# Calculated transverse speed of sound and Poisson's ratio for elemental crystals

For 7 elemental crystals, transverse speed of sound and Poisson's ratio were calculated with PBE using Quantum ESPRESSO 7.5. The results are listed below.

\begin{tabular}{lrr}
\hline
crystal & transverse speed of sound (km/s) & Poisson's ratio \\
\hline
Ir (fcc) & 3.183 & 0.24 \\
Fe (bcc) & 3.177 & 0.31 \\
Mg (fcc) & 2.874 & 0.32 \\
Rh (fcc) & 3.564 & 0.25 \\
As (Pm-3m) & 2.522 & 0.29 \\
Ge (Pm-3m) & 1.976 & 0.35 \\
Fe (I4/mmm) & 3.780 & 0.23 \\
\hline
\end{tabular}

Ge has the highest Poisson's ratio, 0.35, and Fe (I4/mmm) the lowest, 0.23. The table shows a tendency for transverse speed of sound to be lower where Poisson's ratio is higher. The tendency does not hold for Fe (bcc) and As. With Poisson's ratio values of 0.31 and 0.29, the transverse speed of sound of Fe (bcc) is higher: 3.177 km/s against 2.522 km/s.